Here you'll find 6 crystals of space group I4/mmm that contain arsenic. For each, the lattice parameter a and density were calculated with SevenNet-0 in SevenNet.

| crystal | a (Å) | density (g/cm³) |
|---|---|---|
| Pb4As | 3.71 | 10.03 |
| LaPd2As2 | 4.34 | 8.34 |
| BaPd2As2 | 4.55 | 7.62 |
| SrNi2As2 | 4.18 | 6.55 |
| BaCr2As2 | 4.14 | 5.89 |
| KFe2As2 | 3.75 | 5.01 |

The largest lattice parameter a in the table belongs to BaPd2As2, at 4.55 Å, and the smallest lattice parameter a belongs to Pb4As, at 3.71 Å. There is no clear connection between the density and the lattice parameter a for these crystals.